I ran PBE calculations in the unnamed plane-wave code for 8 crystals that contain carbon, and the table collects the resulting minimum optical phonon frequency and density.

| crystal | structure | min. optical phonon at Γ (cm⁻¹) | density (g/cm³) |
|---|---|---|---|
| NbV3C4 | Pm-3m | 206.0 | 6.315 |
| Ge2C | P-3m1 | 67.1 | 5.502 |
| Ge3C | C2/m | 88.1 | 5.477 |
| Si2GeSnC2 | P3m1 | 73.5 | 4.756 |
| Sr6SeCN2 | P4/mmm | -159.8 | 4.152 |
| Sr6CSN2 | P4/mmm | -159.3 | 3.897 |
| Si4GeC5 | R3m | 133.3 | 3.756 |
| Si5GeC2 | Cm | 106.3 | 3.179 |

Here the minimum optical phonon frequency and the density appear to go their own ways. The 5 crystals that contain germanium have a mean minimum optical phonon frequency of 93.7 cm⁻¹, the others one of -37.7 cm⁻¹.

I list imaginary frequencies as negative numbers in the table. Wherever one appears, the structure is not stable as it stands.